The table holds 18 crystals that contain tin. It lists their minimum optical phonon frequency and bulk modulus. SevenNet was used to compute these with SevenNet-0. The mean atomic mass is not a calculated result. It follows from the formula.

```
crystal              mean atomic mass (u)  min. optical phonon at Γ (cm⁻¹)  bulk modulus (GPa)
InAg7AuSn (Pm)                        119                               28                  73
Cd2SnTe2Se (Imm2)                     113                               15                  44
NiAg4PdSn2 (Pm)                       104                               51                  95
Ge3SnTe3Se (Cm)                       100                               47                  30
Rb2SrSnBr6 (P2_1/c)                    86                              −53                  15
Mg2SiSnSb4 (I-4)                       85                               43                  40
Si2Ge3Sn3 (P3m1)                       79                               32                  48
PtSnS4 (Imma)                          74                               40                  28
SnPb2O6 (C2/m)                         70                               77                  78
V6SnSb (Pm-3)                          68                               91                 151
Mg2SiSnAs4 (I-4)                       62                               62                  46
Ge3SnS4 (Cmmm)                         58                             −179                  56
WSnO5 (Pm)                             55                               17                 105
Sr2ZrSnO6 (Pmm2)                       48                               43                 137
Si3Ge2SnC2 (Pm)                        47                               76                  97
BaAl2SnO6 (P4/mmm)                     41                              −80                 171
ZrGe2SnO8 (Cmmm)                       40                              105                 195
Si7SnC8 (Pm)                           26                              118                 200
```

The bulk modulus mostly falls as the mean atomic mass grows. A few crystals may break this pattern. An exception: InAg7AuSn has a mean atomic mass of 119 u, above the 74 u of PtSnS4. Its bulk modulus, 73 GPa, is higher than the 28 GPa of PtSnS4. NiAg4PdSn2 and Mg2SiSnAs4 likewise go against the tendency. The mean atomic mass of NiAg4PdSn2 (104 u) is higher than that of Mg2SiSnAs4 (62 u). Even so, the bulk modulus of NiAg4PdSn2 (95 GPa) is higher than that of Mg2SiSnAs4 (46 GPa).

In the phonon table, imaginary frequencies appear with a minus sign. Where one appears, the structure is not stable in this form.